Values of lattice parameter a and density calculated for crystals with the fcc structure

Below are the lattice parameter a and density of 9 crystals with the fcc structure, obtained from RPBE+D4 calculations in VASP 6.6.1.

| crystal | a (Å) | density (g/cm³) |
|---|---|---|
| Y | 5.05 | 4.6 |
| Sb | 4.67 | 7.9 |
| Hf | 4.48 | 13.2 |
| Nb | 4.19 | 8.4 |
| Ti | 4.11 | 4.6 |
| Au | 4.09 | 19.1 |
| W | 4.00 | 19.0 |
| Al | 3.96 | 2.9 |
| Zn | 3.87 | 7.5 |

No consistent trend links the lattice parameter a to the density here.